The table below lists the density, formation energy and degree of spin polarisation near the Fermi level of 12 crystals that contain iron, all calculated with PBE in GPAW.

```json
[
  {"crystal": "Y2Al3Fe (R-3m)", "density (g/cm³)": 4.51, "formation energy (eV/atom)": -0.423, "degree of spin polarisation (%)": 25},
  {"crystal": "Fe3W3Sn2 (P-6m2)", "density (g/cm³)": 12.39, "formation energy (eV/atom)": 0.281, "degree of spin polarisation (%)": 8},
  {"crystal": "MnFeNi2 (P4mm)", "density (g/cm³)": 8.58, "formation energy (eV/atom)": 0.036, "degree of spin polarisation (%)": 26},
  {"crystal": "FeCo2 (P-3m1)", "density (g/cm³)": 8.51, "formation energy (eV/atom)": 0.039, "degree of spin polarisation (%)": 63},
  {"crystal": "LaFePtSn2 (I-4m2)", "density (g/cm³)": 9.10, "formation energy (eV/atom)": -0.485, "degree of spin polarisation (%)": 43},
  {"crystal": "MgFeSn2H6 (Amm2)", "density (g/cm³)": 4.53, "formation energy (eV/atom)": 0.303, "degree of spin polarisation (%)": 33},
  {"crystal": "FeGe (NiAs type)", "density (g/cm³)": 7.78, "formation energy (eV/atom)": -0.026, "degree of spin polarisation (%)": 21},
  {"crystal": "ScFeTe3 (cubic perovskite)", "density (g/cm³)": 5.99, "formation energy (eV/atom)": 0.128, "degree of spin polarisation (%)": 52},
  {"crystal": "FeCo7 (P4/mmm)", "density (g/cm³)": 8.77, "formation energy (eV/atom)": 0.019, "degree of spin polarisation (%)": 69},
  {"crystal": "FeCoB (Ima2)", "density (g/cm³)": 7.78, "formation energy (eV/atom)": -0.283, "degree of spin polarisation (%)": 22},
  {"crystal": "FePt (CsCl type)", "density (g/cm³)": 14.52, "formation energy (eV/atom)": -0.053, "degree of spin polarisation (%)": 79},
  {"crystal": "LuFeTe3 (cubic perovskite)", "density (g/cm³)": 7.47, "formation energy (eV/atom)": 0.008, "degree of spin polarisation (%)": 48}
]
```

Comparing the density with the formation energy gave no clear pattern for the crystals in the table. Although their density was almost equal, at 4.51 g/cm³ for Y2Al3Fe and 4.53 g/cm³ for MgFeSn2H6, the formation energy differed clearly, with -0.423 eV/atom for Y2Al3Fe and 0.303 eV/atom for MgFeSn2H6.